## Nitrogen vacancies: maximum shift of a host atom, defect formation energy and outward shift of the neighbours

Calculations with PET-OMAD-S in UPET gave the maximum shift of a host atom, defect formation energy and outward shift of the neighbours listed here for 6 nitrogen vacancies.

```
crystal    crystal structure                                                     defect  max. shift of a host atom (Å)  defect formation energy (eV)  mean outward shift of neighbours (Å)
ScHf6N8                Fm-3m                  N vacancy (5-fold site), cell of 59 atoms                          0.121                           3.7                                 0.100
HfTiCN                   R3m                                N vacancy, cell of 27 atoms                          0.102                           3.5                                 0.067
Y2Sc3AlN6                 Cm                 N vacancy (next to 1 Al), cell of 35 atoms                          0.099                           3.8                                 0.016
HfTi2NbN4               C2/m  N vacancy (next to 2 Hf, 1 Nb and 3 Ti), cell of 31 atoms                          0.090                           2.8                                 0.033
TiMo3CN3                P3m1                  N vacancy (site 2 of 3), cell of 31 atoms                          0.043                           3.0                                 0.013
Zr2Hf2CN3              P-6m2                 N vacancy (next to 6 Hf), cell of 31 atoms                          0.022                           4.1                                 0.022
```

At 0.100 Å, the outward shift of the neighbours of the N vacancy in ScHf6N8 is the largest in the table. The smallest is that of the N vacancy in TiMo3CN3, at 0.013 Å. The maximum shift of a host atom and the outward shift of the neighbours tend to rise together: a larger maximum shift of a host atom usually goes with a larger outward shift of the neighbours. The N vacancy in Y2Sc3AlN6 and the N vacancy in HfTi2NbN4 go against this tendency. The maximum shift of a host atom of the N vacancy in Y2Sc3AlN6 is larger (0.099 Å against 0.090 Å), yet its outward shift of the neighbours is smaller: 0.016 Å against 0.033 Å.

All defects are neutral. Their energies refer to atoms exchanged with the pure elements.